## Crystals of three elements: shear modulus, elastic constant C33, mean nearest-neighbour distance and Poisson's ratio

Below are the shear modulus, elastic constant C33, mean nearest-neighbour distance and Poisson's ratio of 13 crystals of three elements. The values come from PBEsol calculations done in the unnamed code, not from measurement.

```
crystal             shear modulus (GPa)  C33 (GPa)  mean nearest-neighbour distance (Å)  Poisson's ratio
Ti3MoGe2 (P-3m1)                   44.1     330.99                               2.5974            0.378
CdSbO3 (R3)                        33.3     130.67                               2.0889            0.371
Al3AsN2 (I-4m2)                    50.3     136.70                               2.0193            0.335
TaNi2Si2 (I4/mmm)                  83.8     336.12                               2.3340            0.330
Ce2CuO4 (I4/mmm)                   66.2     258.42                               2.1695            0.317
SrTiO3 (R3m)                       69.2     282.33                               2.0632            0.309
Ga3AsN2 (I-4m2)                    57.2     158.99                               2.0661            0.305
Li2NbF6 (P-31m)                    33.6     109.67                               1.9918            0.264
ZnSiSb2 (I-42d)                    32.1      85.30                               2.5945            0.262
Li2ZrF6 (P-31m)                    36.8     115.63                               2.0191            0.245
LiSbSe2 (I4_1/amd)                 31.2      81.77                               2.8053            0.243
KLuTe2 (R-3m)                      19.5      50.51                               3.1270            0.241
Sc2HfN3 (P-3m1)                   180.2     457.73                               2.2234            0.193
```

The elastic constant C33 and the shear modulus broadly follow each other in this table: where one is higher, the other is mostly higher. Compare Ti3MoGe2 and Ce2CuO4: Ti3MoGe2 has a higher elastic constant C33, 330.99 GPa against 258.42 GPa, and still its shear modulus of 44.1 GPa is lower than the 66.2 GPa of Ce2CuO4. The 3 crystals that contain nitrogen have a mean shear modulus of 95.9 GPa, the others one of 45.0 GPa.